## Calculated ionisation energy, minimum direct gap and electron affinity for films with (010) faces

This table covers 9 films with (010) faces and gives ionisation energy, minimum direct gap and electron affinity for each. The values come from HSE06@PBE calculations run in GPAW. The geometries come from an earlier relaxation with PBEsol.

```
crystal,crystal structure,film,ionisation energy (eV),minimum direct gap (eV),electron affinity (eV)
NbNO(010),P2_1/c,10.0 Å,3.838,1.9,1.9
SiSn(010),Amm2,"16.9 Å, H-capped",4.768,1.3,3.5
Si3Ge2Sn(010),Imm2,"6.0 Å, H-capped",4.874,1.7,3.1
Si5Ge(010),Imm2,"11.6 Å, H-capped",4.917,1.6,3.4
Si3Ge(010),Pmn2_1,"7.8 Å, H-capped",5.100,1.8,3.3
Li2PdO2(010),Immm,7.6 Å,5.335,3.3,2.4
AlGaSe3(010),Cm,5.7 Å,5.970,1.8,4.1
Hf2WO6(010),–,"8 Å, W at the surface",6.088,2.9,3.2
NaLiAl2O4(010),C2/m,5.7 Å,6.868,5.2,1.7
```

Sort the rows by minimum direct gap, and the electron affinity mostly falls. Exceptions exist. Take AlGaSe3(010): its minimum direct gap, 1.8 eV, is larger than that of Si5Ge(010), 1.6 eV. Yet its electron affinity, 4.1 eV, is larger than that of Si5Ge(010), 3.4 eV.

The mean minimum direct gap is 3.3 eV for the 4 crystals that contain oxygen, and 1.6 eV for the rest. NaLiAl2O4(010) has the largest minimum direct gap in the table, 5.2 eV. SiSn(010) has the smallest minimum direct gap, 1.3 eV.